The density and volume per atom of crystals of two elements from calculation

The calculations used PBE as implemented in CP2K. They were carried out for 7 crystals of two elements. The table gives the resulting density and volume per atom. The mean atomic mass is not a result of the calculations. It follows from the formula.

```
crystal  structure  mean atomic mass (u)  density (g/cm³)  volume per atom (Å³)
GeO2          Pccn                 34.88            3.464                 16.72
Zr5Ge3    P6_3/mcm                 84.25            6.935                 20.17
LiSc        P4/mmm                 25.95            1.928                 22.34
ZrSe2     fluorite                 83.06            5.720                 24.11
SnP          P-3m1                 74.84            4.694                 26.48
SrGa2       P6/mmm                 75.69            4.702                 26.73
Ge3Sn           Cm                 84.15            5.130                 27.24
```

The table shows a tendency. A higher density usually comes with a higher mean atomic mass. ZrSe2 and Ge3Sn go against this tendency. ZrSe2 has the higher density, 5.720 g/cm³ against 5.130 g/cm³. Yet its mean atomic mass is lower, 83.06 u against 84.15 u. Ge3Sn is less dense than ZrSe2, although its atoms are heavier. The reason is the space per atom. Each atom of Ge3Sn occupies 27.24 Å³. In ZrSe2 the value is 24.11 Å³. Zr5Ge3 has the highest density of the table, 6.935 g/cm³. LiSc has the lowest, 1.928 g/cm³.